**The Young's modulus and transverse speed of sound of crystals that contain molybdenum**

The table below lists the Young's modulus and transverse speed of sound of 7 crystals that contain molybdenum. I calculated all values with AM05 in SIESTA.

```
crystal	Young's modulus (GPa)	transverse speed of sound (km/s)
CsLiMoO4 (F-43m)	24.45	1.6
MoSiAs (P4/nmm)	233.05	3.5
VMoH (Cm)	247.46	3.4
MoC (rock salt)	449.40	4.4
TaMoC2 (P4/mmm)	524.48	4.2
MoN2 (P6_3/mmc)	540.80	5.4
Ta3MoC4 (Pm-3m)	560.69	4.1
```

- I find the highest transverse speed of sound for MoN2, 5.4 km/s, and the lowest for CsLiMoO4, 1.6 km/s.
- Crystals with a higher transverse speed of sound mostly have a higher Young's modulus as well.
- Compare MoC with Ta3MoC4. Although MoC has the higher transverse speed of sound, 4.4 km/s against 4.1 km/s, its Young's modulus of 449.40 GPa is lower than that of Ta3MoC4, 560.69 GPa.